Below are 10 crystals that contain tantalum. Their densities of states near the Fermi level come from calculations with LDA in GPAW 26.7.0. The structures used here come from an earlier relaxation with r2SCAN. Unlike the other columns, the mean atomic mass is not calculated. It is taken from the formula.

| crystal | structure | DOS within 0.2 eV of the Fermi level (states/eV per atom) | mean atomic mass (u) |
|---|---|---|---|
| ZrTa2C3 | I4/mmm | 0.31 | 81.53 |
| Zr2Ta3NbN3 | Cm | 0.33 | 95.58 |
| LiTa2AgS6 | Cmmm | 0.23 | 66.91 |
| Zr3TaC4 | Pm-3m | 0.21 | 62.83 |
| TiTaSi | P4/nmm | 0.60 | 85.63 |
| ZrTa3Si2 | Fmm2 | 0.60 | 115.04 |
| TaNbGe | I4/mmm | 0.57 | 115.50 |
| HfTaGe | I4/mmm | 0.48 | 144.02 |
| Ta3NbCN3 | Cm | 0.33 | 86.22 |
| Zr2TaGe6 | C222 | 0.32 | 88.80 |

- In most cases, a higher mean atomic mass goes with a higher density of states near the Fermi level. There may be exceptions.
- Zr2Ta3NbN3 does not fit the trend when compared with TiTaSi. It has the higher mean atomic mass of the two (95.58 u and 85.63 u). However, its density of states near the Fermi level is lower (0.33 states/eV per atom and 0.60 states/eV per atom).
- Taking only the 3 crystals that contain carbon, the mean density of states near the Fermi level is 0.28 states/eV per atom. Taking all the others, it is 0.45 states/eV per atom.

These results say nothing about whether the crystals can be made. Some of them exist only on paper.